Films that contain oxygen: minimum direct gap and mean nearest-neighbour distance

The table below lists the minimum direct gap and mean nearest-neighbour distance of 9 films that contain oxygen. All values were calculated with LDA in CP2K.

```
crystal           crystal structure                    film  minimum direct gap (eV)  mean nearest-neighbour distance (Å)
Ag2O(111)                     Pn-3m                   8.1 Å                     0.60                               2.0324
SnSO(001)                     P2_13                  11.5 Å                     0.97                               2.1467
ZnO(110)                zinc blende                   8.0 Å                     1.24                               1.9013
AlGaCu2O4(10-10)              P-3m1                  12.6 Å                     1.42                               1.8545
Y2O3(11-20)                   P-3m1                   5.5 Å                     2.32                               2.1542
BSbO4(100)                      I-4                  12.0 Å                     2.44                               1.5249
Mg2ZnSnO4(110)                    –  8 Å, Sn at the surface                     2.61                               2.0941
LaYO3(11-20)                   P3m1                   7.6 Å                     3.15                               2.1951
SiO2(100)                    rutile                  10.6 Å                     4.88                               1.7293
```

The minimum direct gap spans a range from 0.60 eV for Ag2O(111) up to 4.88 eV for SiO2(100). These are the smallest and largest values in the table. Sorting the crystals by mean nearest-neighbour distance does not bring any order into the minimum direct gap. In this table, the two properties are not clearly related.